We ran r2SCAN calculations in GPAW for 10 point defects in crystals that contain tellurium. The table gives the resulting defect formation energy and gap between filled and empty levels for each of them.

| crystal | crystal structure | defect | defect formation energy (eV) | gap between filled and empty levels (eV) |
|---|---|---|---|---|
| Cd5Te4S | R3m | Cd vacancy (site 2 of 5), cell of 29 atoms | 3.2 | 0.0 |
| Cu3TeS3Cl | R3m | Cu vacancy, cell of 31 atoms | 0.6 | 0.0 |
| SrTe | rock salt | Te vacancy, cell of 31 atoms | 4.7 | 0.4 |
| ZrHf2Te2S4 | – | Zr-on-Hf antisite, sheet, cell of 36 atoms | -0.1 | 0.9 |
| Mg2CdHgTe4 | Pm | Te-on-Hg antisite, cell of 32 atoms | 1.9 | 1.0 |
| Li2Cu2TeSe | P4mm | Te vacancy, cell of 23 atoms | 2.3 | 1.0 |
| BiSbTe3 | – | Bi-on-Sb antisite, sheet, cell of 20 atoms | -0.3 | 1.1 |
| Ga4TeSeS2 | – | S vacancy (site 1 of 2), sheet, cell of 31 atoms | 3.6 | 1.1 |
| MgCd4Te4Se | Cm | Kr interstitial, cell of 31 atoms | 2.8 | 1.2 |
| Be4TeSe3 | P-43m | Se interstitial, cell of 33 atoms | 2.8 | 2.2 |

The defect formation energy is highest for the Te vacancy in SrTe (4.7 eV) and lowest for the Bi-on-Sb antisite in BiSbTe3 (-0.3 eV). In this table, the defect formation energy and the gap between filled and empty levels show no clear relation.

All defects here are neutral. Their energies refer to atoms exchanged with the pure elements.